Crystals of space group R-3c that contain arsenic: volume per atom and density

Below are volume per atom and density for 10 crystals of space group R-3c that contain arsenic. They come from calculations with PBE, carried out in the unnamed code.

| crystal | volume per atom (Å³) | density (g/cm³) |
|---|---|---|
| As3P2 | 20.4 | 4.67 |
| As3Se2 | 23.9 | 5.31 |
| Sb3As2 | 31.0 | 5.53 |
| Sb2As3 | 28.5 | 5.46 |
| Sn3As2 | 28.6 | 5.88 |
| Tl3As2 | 31.3 | 8.09 |
| In3As2 | 29.0 | 5.67 |
| Ga2As3 | 23.0 | 5.27 |
| Ge3As2 | 22.9 | 5.32 |
| NaAsTe3 | 29.3 | 5.45 |

Tl3As2 has the highest density here, at 8.09 g/cm³, and As3P2 the lowest, at 4.67 g/cm³. In most pairs of crystals, the one with the larger volume per atom also has the higher density. Compare Sb3As2 and Sn3As2: volume per atom 31.0 Å³ and 28.6 Å³, density 5.53 g/cm³ and 5.88 g/cm³. Here the crystal with the larger volume per atom has the lower density, against the trend. Mean atomic mass in u divided by volume per atom in Å³, times 1.6605, gives the density in g/cm³. Sb3As2 and Tl3As2 are almost equal in volume per atom, at 31.0 Å³ and 31.3 Å³, but clearly apart in density, at 5.53 g/cm³ and 8.09 g/cm³.